Below are 12 crystals that contain nitrogen. Their mean nearest-neighbour distance and net spin moment per atom were computed at the PBE level with VASP 6.6.1.

| crystal | structure | mean nearest-neighbour distance (Å) | net moment per atom (μB) |
|---|---|---|---|
| MnN | I-4m2 | 1.86 | 0.000 |
| Mn3CuN | P-4m2 | 2.06 | 0.001 |
| TaNb4CrN6 | P3m1 | 2.20 | 0.053 |
| TaCr2CN2 | Amm2 | 2.09 | 0.105 |
| ZrVN2 | Pmmn | 2.14 | 0.281 |
| Cr3PtN | Pm-3m | 2.08 | 0.284 |
| Zr4Cr2C3N3 | P4mm | 2.13 | 0.399 |
| Fe3N4 | Fd-3m | 1.83 | 0.425 |
| Mn3SnN | Pm-3m | 2.10 | 0.588 |
| MnN | wurtzite | 1.87 | 0.724 |
| MnMoN | I4_1md | 2.05 | 0.747 |
| NdN | rock salt | 2.55 | 1.494 |

Does the net spin moment per atom follow the mean nearest-neighbour distance? For these crystals, no clear pattern emerges. Compare MnN (I-4m2) and MnN (wurtzite). Their mean nearest-neighbour distances are nearly equal, 1.86 Å and 1.87 Å. Their net spin moments per atom differ clearly, 0.000 μB against 0.724 μB.